**Volume per atom, formation energy and band gap computed for a set of crystals of space group I-4 that contain sulfur**

The volume per atom, formation energy and band gap given here for 13 crystals of space group I-4 that contain sulfur are results of PBEsol calculations run in GPAW. The mean atomic mass follows from the chemical formula alone.

| crystal | mean atomic mass (u) | volume per atom (Å³) | formation energy (eV/atom) | band gap (eV) |
|---|---|---|---|---|
| Al4SeC2S | 30 | 15.9 | -0.48 | 1.36 |
| ZnAl2S4 | 35 | 20.4 | -1.02 | 3.09 |
| AlAsS4 | 38 | 23.3 | -0.41 | 1.38 |
| Al2CdS4 | 42 | 22.1 | -0.98 | 2.83 |
| GaAsS4 | 45 | 23.3 | -0.26 | 1.47 |
| InPS4 | 46 | 23.8 | -0.40 | 2.25 |
| InAsS4 | 53 | 25.0 | -0.21 | 1.62 |
| Al2HgS4 | 55 | 22.2 | -0.86 | 2.18 |
| MgAg2SnS4 | 61 | 23.2 | -0.56 | 0.67 |
| ZnHgSnS4 | 73 | 23.8 | -0.45 | 1.23 |
| Ag2HgGeS4 | 77 | 22.6 | -0.25 | 0.33 |
| HfCuAgHgS4 | 85 | 22.2 | -0.62 | 0.64 |
| ZnAu2SnS4 | 88 | 22.2 | -0.27 | 0.00 |

As a tendency, the formation energy increases with the volume per atom. ZnHgSnS4 has a larger volume per atom than Ag2HgGeS4, 23.8 Å³ against 22.6 Å³. Its formation energy is nevertheless lower, -0.45 eV/atom against -0.25 eV/atom. The volume per atom is almost equal for Al2CdS4 and ZnAu2SnS4, at 22.1 Å³ and 22.2 Å³. Their formation energies differ clearly, at -0.98 eV/atom and -0.27 eV/atom. Crystals that contain aluminium, 5 in number, have a mean volume per atom of 20.8 Å³, while the rest average 23.3 Å³.